The table below holds the distance to the site's neighbours and density of states near the Fermi level of 8 point defects in crystals that contain aluminium. All values were calculated with rSCAN in VASP.

\begin{tabular}{lrrrr}
\hline
crystal & crystal structure & defect & mean distance to neighbours (Å) & DOS within 0.4 eV of the Fermi level (states/eV per atom) \\
\hline
Ti2AlCu & Cmmm & 25\% Zr & 2.8240 & 0.865 \\
AlFe3 & Cu3Au type & 16.7\% Pd & 2.6138 & 0.528 \\
Al2NiRu & P4mm & 16.7\% Sn & 2.8173 & 0.390 \\
HfAl3 & I4/mmm & 12.5\% Zr & 2.8920 & 0.250 \\
Al3CuPt & P-3m1 & Pb-doped, cell of 30 atoms & 2.9034 & 0.206 \\
LiAl2Pd & Heusler & Ag-doped, cell of 32 atoms & 2.6705 & 0.204 \\
Zr2AlAsTe2 & P-4m2 & Ga-doped, cell of 24 atoms & 2.7807 & 0.200 \\
AlBSb2 & R3m & Pb-doped, cell of 28 atoms & 2.8278 & 0.160 \\
\hline
\end{tabular}

No crystal in the table exceeds the distance to the site's neighbours of Pb-doped Al3CuPt (2.9034 Å), and none falls below that of AlFe3 with 16.7% Pd (2.6138 Å). In this table, the density of states near the Fermi level and the distance to the site's neighbours show no clear connection.